GPAW calculations with PBEsol supplied the band gap, surface energy, electron affinity and ionisation energy of the 7 films with (100) faces tabulated below.

| crystal | crystal structure | film | band gap (eV) | surface energy (J/m²) | electron affinity (eV) | ionisation energy (eV) |
|---|---|---|---|---|---|---|
| Ga3In2As5(100) | C2 | 13.8 Å | 0.827 | 0.829 | 3.89 | 4.7 |
| Al3In2As5(100) | Imm2 | 6.2 Å | 0.352 | 0.744 | 4.88 | 5.2 |
| TiAg4S4(100) | I-42m | 8.8 Å | 0.524 | 0.610 | 4.79 | 5.3 |
| Cd3SeS2(100) | Imm2 | 8.4 Å | 1.550 | 0.389 | 4.34 | 5.9 |
| Mg2Zn3Te5(100) | Imm2 | 4.4 Å | 2.568 | 0.289 | 3.02 | 5.6 |
| NbBiTe4(100) | Pmn2_1 | 3.8 Å | 1.478 | 0.235 | 4.03 | 5.5 |
| CsTlP2S6(100) | Imm2 | 10.6 Å | 1.620 | 0.099 | 4.12 | 5.7 |

The band gap and the ionisation energy mostly rise together in this table. Mg2Zn3Te5(100) runs against this tendency: its band gap of 2.568 eV is larger than that of Cd3SeS2(100) (1.550 eV), yet its ionisation energy, 5.6 eV, is lower than the 5.9 eV of Cd3SeS2(100). Of the crystals listed, Mg2Zn3Te5(100) has the largest band gap, 2.568 eV, and Al3In2As5(100) the smallest, 0.352 eV.